This table holds calculated volume per atom and density for 12 crystals of space group Cm. The method was vdW-DF-cx, run in SIESTA. Unlike the other values, the mean atomic mass is simply worked out from the formula.

| crystal | volume per atom (Å³) | mean atomic mass (u) | density (g/cm³) |
|---|---|---|---|
| BiSb3Te4Se2 | 31.59 | 124.26 | 6.531 |
| YBi2SbS6 | 25.34 | 82.10 | 5.381 |
| BaSn3O4 | 17.94 | 69.68 | 6.449 |
| GeSnS2 | 22.30 | 63.86 | 4.755 |
| SrSn3O4 | 17.41 | 63.47 | 6.054 |
| AlIn3P4 | 24.73 | 61.92 | 4.158 |
| HfCu2SnO4 | 13.52 | 61.04 | 7.496 |
| Zn2SeS | 21.01 | 60.45 | 4.777 |
| CaSn3O4 | 16.78 | 57.53 | 5.691 |
| MgCdS2 | 24.27 | 50.21 | 3.435 |
| GaInO3 | 12.23 | 46.51 | 6.315 |
| AlB2N3 | 9.36 | 15.10 | 2.679 |

BiSb3Te4Se2 has the largest volume per atom in the table, at 31.59 Å³. AlB2N3 has the smallest volume per atom, at 9.36 Å³. Compare the volume per atom with the mean atomic mass. In most cases the crystal whose volume per atom is larger also has the higher mean atomic mass. Compare MgCdS2 and SrSn3O4. MgCdS2 has the larger volume per atom, 24.27 Å³ against 17.41 Å³. But its mean atomic mass, 50.21 u, is lower than the 63.47 u of SrSn3O4. 5 crystals in the table contain oxygen. Their mean volume per atom is 15.58 Å³. The rest average 22.66 Å³. Look at this series, where one element moves down a group: CaSn3O4 16.78 Å³, SrSn3O4 17.41 Å³, BaSn3O4 17.94 Å³. The volume per atom rises at every step.